Crystals that contain indium and their calculated band gaps

Listed below are the band gaps of 7 crystals that contain indium. The numbers come from calculations with LDA as the method and Quantum ESPRESSO 7.5 as the code. The structures used here had been relaxed beforehand with a different method, PBEsol. The mean atomic mass in the table is not a calculated result but follows directly from the formula. It should be kept in mind that some of these crystals exist only on paper, and calculations like these do not show whether they can be made.

```
crystal            mean atomic mass (u)  band gap (eV)
InCo2Ni (I4/mmm)                   72.8          0.000
In3AsN2 (P3m1)                     74.6          0.000
In2NiAg (P3m1)                     99.1          0.000
InCuO2 (P6_3/mmc)                  52.6          0.359
AlGaIn4P6 (P1)                     61.8          0.874
ScAlInN3 (P3m1)                    38.1          1.590
Sc2GaIn3N6 (C2/m)                  49.0          1.646
```

In most pairs of crystals, the one with the higher mean atomic mass has the smaller band gap. Compare AlGaIn4P6 with InCuO2: although AlGaIn4P6 has the higher mean atomic mass, 61.8 u as opposed to 52.6 u, its band gap (0.874 eV) is larger than that of InCuO2 (0.359 eV). Splitting the table into the 3 crystals that contain nitrogen and the rest gives mean band gap values of 1.079 eV and 0.308 eV.